Computed volume per atom and maximum zone-centre phonon frequency without LO shift of crystals with the half-Heusler structure

For 13 crystals with the half-Heusler structure I calculated the volume per atom and maximum zone-centre phonon frequency without LO shift with PBEsol, running the calculations in VASP. The results are in the table that follows.

| crystal | volume per atom (Å³) | max. phonon at Γ, no LO shift (cm⁻¹) |
|---|---|---|
| HfAlCu | 17.4 | 296.0 |
| MnCoTe | 16.0 | 252.2 |
| LuNiBi | 20.9 | 181.4 |
| BaIF | 35.4 | 125.5 |
| MgHF | 9.6 | 1012.4 |
| PbHF | 16.2 | 636.5 |
| NiMoSi | 14.2 | 297.9 |
| LiInSn | 24.8 | 223.8 |
| BaIBr | 41.7 | 94.7 |
| HfTiSi | 20.1 | 251.5 |
| AlGaCu | 15.5 | 259.7 |
| BaICl | 39.5 | 108.5 |
| LaOF | 15.4 | 358.5 |

The volume per atom ranges from 9.6 Å³ for MgHF to 41.7 Å³ for BaIBr. On the whole, the maximum zone-centre phonon frequency without LO shift is lower where the volume per atom is larger, though not in every case. Compare HfAlCu with MnCoTe. Although HfAlCu has the larger volume per atom, 17.4 Å³ against 16.0 Å³, its maximum zone-centre phonon frequency without LO shift of 296.0 cm⁻¹ is higher than that of MnCoTe, 252.2 cm⁻¹. A further exception is PbHF. Its volume per atom is larger than that of NiMoSi (16.2 Å³ against 14.2 Å³), yet its maximum zone-centre phonon frequency without LO shift is higher (636.5 cm⁻¹ against 297.9 cm⁻¹). For BaIF 35.4 Å³, BaICl 39.5 Å³, BaIBr 41.7 Å³, where one element is replaced by the next heavier member of its group, the volume per atom goes up every time.